### Calculated defect formation energy and maximum atomic spin moment of point defects in crystals that contain arsenic

Listed below are the defect formation energy and maximum atomic spin moment of 15 point defects in crystals that contain arsenic. All values were obtained from PBE calculations in Quantum ESPRESSO 7.5.

```
crystal	crystal structure	defect	defect formation energy (eV)	max. spin moment of an atom (μB)
Mn2AsPS6	–	S vacancy (next to 1 P), sheet, cell of 29 atoms	0.64	3.144
InNi6As	P4/mmm	In-on-As antisite, cell of 32 atoms	0.76	0.087
Al4SbAs2P	Pm	As vacancy (site 1 of 2), cell of 31 atoms	3.66	0.053
Al3As2P	Cm	As vacancy (site 3 of 4), cell of 35 atoms	3.97	0.055
Li2BiAsO6	R3	Bi interstitial, cell of 41 atoms	-0.61	0.177
SrMn2As2	P-3m1	As vacancy, −1.6% biaxial strain in the (0001) plane, cell of 29 atoms	3.44	3.719
AuAsO4	C2/c	Au vacancy, cell of 35 atoms	4.91	0.433
GeAsSe	–	Ge-on-As antisite, sheet, cell of 24 atoms	0.98	0.200
AlAs	wurtzite	As interstitial, cell of 49 atoms	2.78	0.126
Ga2AsP	R3m	As interstitial, cell of 29 atoms	3.39	0.160
TaAsO5	P4/nmm	Ta vacancy, cell of 27 atoms	18.37	1.221
Al2AsP	P-4m2	Al-on-As antisite, cell of 32 atoms	3.78	0.254
LiCrAsBr	P3m1	As vacancy, cell of 35 atoms	1.91	3.355
Tl2SnAs2S6	P-3	Tl vacancy, cell of 32 atoms	1.64	0.052
Al2SbAs	Cm	Sb vacancy (site 1 of 2), cell of 31 atoms	3.25	0.124
```

Among the listed crystals, the maximum atomic spin moment is largest for the As vacancy in SrMn2As2 (3.719 μB) and smallest for the Tl vacancy in Tl2SnAs2S6 (0.052 μB). The maximum atomic spin moment and the defect formation energy show no systematic relation here.

All defects are neutral, and their energies refer to atoms exchanged with the pure elements.